We calculate the Young's modulus and density of 9 crystals that contain hafnium with SevenNet-0, using SevenNet, and collect the results in the table below.

```json
[
  {"crystal": "HfSiSn2O8", "structure": "Immm", "Young's modulus (GPa)": 228.0, "density (g/cm³)": 6.90},
  {"crystal": "HfCd2SiN4", "structure": "Pc", "Young's modulus (GPa)": 130.9, "density (g/cm³)": 7.19},
  {"crystal": "Hf4Ta3NbRe4", "structure": "P2/m", "Young's modulus (GPa)": 68.5, "density (g/cm³)": 15.47},
  {"crystal": "ZrHf2Si3O12", "structure": "P1", "Young's modulus (GPa)": 63.3, "density (g/cm³)": 4.10},
  {"crystal": "HfSi2GeO8", "structure": "Immm", "Young's modulus (GPa)": 322.8, "density (g/cm³)": 6.24},
  {"crystal": "HfTiPb2O6", "structure": "P4/mmm", "Young's modulus (GPa)": 212.4, "density (g/cm³)": 9.06},
  {"crystal": "Zr3HfN4", "structure": "C2/m", "Young's modulus (GPa)": 262.5, "density (g/cm³)": 8.68},
  {"crystal": "Hf3Ge3N8", "structure": "R3", "Young's modulus (GPa)": 110.7, "density (g/cm³)": 7.50},
  {"crystal": "Hf3CoRu2B3", "structure": "Amm2", "Young's modulus (GPa)": 186.0, "density (g/cm³)": 12.06}
]
```

Of all crystals listed, HfSi2GeO8 shows the highest Young's modulus, at 322.8 GPa, while ZrHf2Si3O12 shows the lowest, at 63.3 GPa. We find no clear connection between the density and the Young's modulus of these crystals.